Computed lattice parameter a and density of states near the Fermi level for crystals of the WC type

For 6 crystals of the WC type, the table lists lattice parameter a and density of states near the Fermi level. These are calculated values, obtained with PBE+D2 in Quantum ESPRESSO.

| crystal | a (Å) | DOS within 0.2 eV of the Fermi level (states/eV per atom) |
|---|---|---|
| NiPd | 2.673 | 1.9 |
| CoPd | 2.665 | 1.0 |
| FePd | 2.691 | 0.9 |
| MoN | 2.850 | 0.5 |
| MoP | 3.232 | 0.4 |
| LiPd | 2.764 | 0.3 |

If you compare two crystals, the one with the higher density of states near the Fermi level usually has the smaller lattice parameter a. Take NiPd and CoPd, which do not fit: the density of states near the Fermi level of NiPd is higher (1.9 states/eV per atom, against 1.0 states/eV per atom for CoPd), whilst its lattice parameter a is larger (2.673 Å, against 2.665 Å). Of all the crystals here, MoP has the largest lattice parameter a (3.232 Å) and CoPd the smallest (2.665 Å).